Crystals that contain calcium: computed formation energy and elastic constant C33

Using SevenNet with SevenNet-0, the formation energy and elastic constant C33 were calculated for 9 crystals that contain calcium, and the table below gives the values.

| crystal | formation energy (eV/atom) | C33 (GPa) |
|---|---|---|
| Ca2ZrTiO6 (P4/mmm) | −3.09 | 330.4 |
| BaCaHf2O6 (P4/mmm) | −3.36 | 319.8 |
| Ba2CaHf3O9 (P-3m1) | −3.37 | 276.8 |
| CaYAsS (P4/mmm) | −1.77 | 118.1 |
| CaAlAsO (P6_3mc) | −1.81 | 96.3 |
| CaIn2AsP (P6_3mc) | −0.60 | 82.7 |
| CaInAsO (P6_3mc) | −1.41 | 70.9 |
| CaLi4CdSn2 (R-3m) | −0.42 | 52.6 |
| Ca2PbBr6 (P-3m1) | −1.75 | 37.6 |

CaLi4CdSn2 has the highest formation energy in the table, −0.42 eV/atom, and Ba2CaHf3O9 the lowest formation energy, −3.37 eV/atom. In most cases, a crystal with a higher elastic constant C33 has a lower formation energy. Compared with Ba2CaHf3O9, Ca2ZrTiO6 has the higher elastic constant C33 (330.4 GPa against 276.8 GPa). Even so, its formation energy is higher: −3.09 eV/atom against −3.37 eV/atom. Likewise, CaIn2AsP has a higher elastic constant C33 than Ca2PbBr6 (82.7 GPa versus 37.6 GPa), while its formation energy is higher, with −0.60 eV/atom for CaIn2AsP against −1.75 eV/atom for Ca2PbBr6. The 5 crystals that contain oxygen have a mean formation energy of −2.61 eV/atom, the others one of −1.14 eV/atom.

Calculations of this kind do not show whether all of these crystals can be made, and some of them exist only on paper.